The table below lists the shear modulus and density of 17 crystals of two elements, all of which I calculated with PET-OMAD-S in UPET 0.3.1.

\begin{tabular}{lrr}
\hline
crystal & shear modulus (GPa) & density (g/cm³) \\
\hline
IrGe (Pnma) & 63.4 & 14.3 \\
TaGe (rock salt) & 49.2 & 12.0 \\
ZrRu (CsCl type) & 77.2 & 9.5 \\
PtSi2 (fluorite) & 23.6 & 8.8 \\
V3Ag (Cu3Au type) & 24.4 & 7.8 \\
NiAs2 (Pa-3) & 53.5 & 7.4 \\
GeSn (P2\_1) & 24.3 & 6.4 \\
CdAs2 (I4\_122) & 18.7 & 5.9 \\
BaCd (CsCl type) & 13.1 & 5.8 \\
SrSn (Cmcm) & 20.1 & 5.1 \\
CuS (wurtzite) & 18.1 & 4.7 \\
GeC7 (P-43m) & 300.3 & 4.6 \\
Al2Cu (Cmcm) & 33.4 & 4.6 \\
CaSi2 (P4\_132) & 13.4 & 2.5 \\
SrCa (CsCl type) & 8.7 & 2.3 \\
Li7Zn (P-6m2) & 10.0 & 1.3 \\
Na3Li (Fm-3m) & 2.3 & 1.0 \\
\hline
\end{tabular}

Of all the crystals in the table, IrGe has the highest density (14.3 g/cm³) and Na3Li the lowest (1.0 g/cm³). In general I found that a higher density goes together with a higher shear modulus, but not in every case. For PtSi2 and GeC7, the relation is reversed. The density of PtSi2 is higher (8.8 g/cm³ against 4.6 g/cm³), but its shear modulus is lower (23.6 GPa against 300.3 GPa).